### Crystals of space group Cm that contain sulfur: mean nearest-neighbour distance, minimum optical phonon frequency and formation energy

Below are 10 crystals of space group Cm that contain sulfur. For each, the table gives mean nearest-neighbour distance, minimum optical phonon frequency and formation energy, calculated with PET-OMat-S in UPET.

\begin{tabular}{lrrr}
\hline
crystal & mean nearest-neighbour distance (Å) & min. optical phonon at Γ (cm⁻¹) & formation energy (eV/atom) \\
\hline
Mg2ZnHgS4 & 2.43 & 38 & -0.9300 \\
Hf4Te3S5 & 2.63 & 48 & -1.2748 \\
MgCdSeS & 2.53 & 42 & -0.9719 \\
Cd7Te3Se3S & 2.79 & -50 & -0.3850 \\
GaMo4Se4S4 & 2.39 & 87 & -0.6737 \\
Ge2As2Te3S2 & 2.52 & -147 & -0.0378 \\
Zn5HgTe5S & 2.61 & 21 & -0.4252 \\
IrTeS & 2.48 & 66 & -0.2488 \\
Co3Ni3Sn4S4 & 2.31 & 63 & -0.3682 \\
Mg3Cd3SeS5 & 2.51 & 42 & -1.0089 \\
\hline
\end{tabular}

Formation energy spans from -1.2748 eV/atom for Hf4Te3S5 to -0.0378 eV/atom for Ge2As2Te3S2. So Ge2As2Te3S2 has the highest formation energy and Hf4Te3S5 the lowest formation energy. Formation energy and mean nearest-neighbour distance do not follow each other in any clear way in this set. Of the crystals listed, 3 contain magnesium. On average their formation energy is -0.9703 eV/atom, against -0.4876 eV/atom for the rest.

Look at the signs in this table. A negative frequency here stands for an imaginary one. Imaginary frequencies mean the structure is not stable in this form.